Crystals of space group I-4 that contain tellurium: band gaps

Below are band gaps of 17 crystals of space group I-4 that contain tellurium. The values come from HSE06 calculations run in VASP 6.6.1. All structures were relaxed with PBEsol before these calculations. The mass column is derived from the formula alone.

```
crystal,mean atomic mass (u),band gap (eV)
Li2AlInTe4,83.3,2.64
Li2AlGaTe4,77.6,2.50
NaLiGa2Te4,85.0,2.46
Al2CuAgTe4,92.0,2.08
MgGa2Te4,96.3,2.06
MgGaInTe4,102.7,1.96
MgIn2Te4,109.2,1.89
LiGa2AgTe4,95.6,1.87
LiGa2CuTe4,90.0,1.76
MgAg2SiTe4,97.3,1.69
AlGaAg2Te4,102.9,1.52
GaInTe5,117.5,1.38
GaInCu2Te4,102.8,1.12
MgAg2GeTe4,102.9,1.03
CdCu2GeTe4,102.8,0.40
Cu2HgSnTe4,119.6,0.33
GaInNiTe4,107.7,0.00
```

As a rule, the mean atomic mass is lower in crystals whose band gap is larger. MgIn2Te4 and GaInCu2Te4 break the pattern. Band gap: 1.89 eV for MgIn2Te4, 1.12 eV for GaInCu2Te4. Mean atomic mass: 109.2 u for MgIn2Te4, 102.8 u for GaInCu2Te4, so the mean atomic mass of MgIn2Te4 is higher. A further case runs against the trend. LiGa2CuTe4 has a band gap of 1.76 eV and a mean atomic mass of 90.0 u, while MgGa2Te4 has 2.06 eV and 96.3 u, so MgGa2Te4 has the larger band gap of the two, yet its mean atomic mass is higher. For the 5 crystals that contain lithium, the mean band gap comes to 2.25 eV. The other crystals give 1.29 eV. Band gap is largest for Li2AlInTe4, at 2.64 eV, and smallest for GaInNiTe4, at 0.00 eV.